For 6 crystals of space group Cmc2_1 that contain sulfur, the table gives the Debye temperature, lattice parameter c and lattice parameter b as we calculate them with PET-OMAD-S, using UPET.

```
crystal    elastic Debye temperature (K)  c (Å)  b (Å)
Zn3TeS2                            294.2   6.48  6.814
Mg2CdSeS2                          247.3   6.65  7.108
Mg2HgSe2S                          187.2   6.81  7.244
CdHg2SeS2                          162.5   6.86  7.277
CdHg2Se2S                          155.3   6.97  7.380
Mg2PbSe2S                          134.9   6.44  8.127
```

Of all entries, Zn3TeS2 shows the highest Debye temperature (294.2 K) and Mg2PbSe2S the lowest Debye temperature (134.9 K). We rank the crystals by lattice parameter b and by Debye temperature and get two orders that are exact reverses of each other. The mean Debye temperature comes to 168.3 K for the 3 crystals that contain mercury and to 225.5 K for the others.